## Worked example: effective electron mass and volume per atom of crystals that contain barium

Using VASP at the PBE level, we computed the effective electron mass and volume per atom of 8 crystals that contain barium. The table collects these results.

<table>
<tr><th>crystal</th><th>structure</th><th>electron mass (mₑ)</th><th>volume per atom (Å³)</th></tr>
<tr><td>BaSrTi2O6</td><td>Fm-3m</td><td>0.582</td><td>12.7</td></tr>
<tr><td>BaTi2SnO6</td><td>P4mm</td><td>0.876</td><td>13.9</td></tr>
<tr><td>BaSrLi2B6S12</td><td>P1</td><td>1.705</td><td>22.5</td></tr>
<tr><td>BaCaTi2O6</td><td>P4/mmm</td><td>0.587</td><td>12.4</td></tr>
<tr><td>BaTeO4</td><td>I4_1/a</td><td>0.506</td><td>17.8</td></tr>
<tr><td>Ba2Hf2SO5</td><td>I4/mmm</td><td>0.429</td><td>16.4</td></tr>
<tr><td>BaSrCa2N2Cl2</td><td>R3m</td><td>0.834</td><td>22.5</td></tr>
<tr><td>Ba3Nb2CdO9</td><td>P-3m1</td><td>1.072</td><td>15.0</td></tr>
</table>

For these crystals, the volume per atom and the effective electron mass appear to vary independently of each other. Split the table into the 3 crystals that contain titanium and the rest. The mean volume per atom is 13.0 Å³ in the first group and 18.8 Å³ in the second.

Volumes from PBE tend to come out slightly larger than measured, which makes the densities slightly too low.